# Table of formation energy and minimum direct gap for crystals that contain vanadium

This section records the formation energy and minimum direct gap calculated for 9 crystals that contain vanadium. All values came from PBEsol calculations carried out in the unnamed code.

```
crystal          formation energy (eV/atom)  minimum direct gap (eV)
LuVO4 (I4_1/a)                      −3.0196                      2.5
Sr3V2O8 (R-3m)                      −2.9340                      3.8
ScVO4 (I4_1/a)                      −2.9288                      2.4
NbVO5 (Cm)                          −2.4920                      2.0
TaVMoO8 (Cm)                        −2.3538                      1.5
BiVO4 (I4_1/a)                      −2.0160                      2.2
VTlO3 (Pbcm)                        −1.9414                      2.8
Ta3VS10 (Pm)                        −0.6385                      0.8
VBiSe4 (P2_1/m)                     −0.3211                      0.8
```

- The formation energy ranged from −3.0196 eV/atom for LuVO4 to −0.3211 eV/atom for VBiSe4.
- A lower formation energy was usually found in the crystals whose minimum direct gap was larger.
- This tendency did not hold for VTlO3 and NbVO5. Although VTlO3 had the larger minimum direct gap (2.8 eV against 2.0 eV), its formation energy of −1.9414 eV/atom was higher than the −2.4920 eV/atom of NbVO5.